**Density, lattice parameter a and lattice parameter b of crystals of space group Pmmm that contain nickel**

Below you'll find the density, lattice parameter a and lattice parameter b of 6 crystals of space group Pmmm that contain nickel. Everything was calculated in UPET at the PET-OMAD-S level.

```
crystal    density (g/cm³)  a (Å)   b (Å)
Al3Ni                  4.2  2.798  3.6760
AlNiCuMo               7.9  3.675  3.6145
NiPdPtRu              14.3  3.754  3.7787
Co3NiSi8               5.1  3.760  5.3265
CoNi3Si8               5.0  3.793  5.3598
Cd3Ni3Au2             12.4  3.803  3.9910
```

Of all the crystals listed, Cd3Ni3Au2 comes out with the largest lattice parameter a, 3.803 Å, while Al3Ni has the smallest, 2.798 Å. Roughly speaking, crystals with a larger lattice parameter a tend to have a larger lattice parameter b too. It doesn't hold for AlNiCuMo compared with Al3Ni. Its lattice parameter a is larger (3.675 Å against 2.798 Å), yet its lattice parameter b, at 3.6145 Å, is smaller than that of Al3Ni, at 3.6760 Å.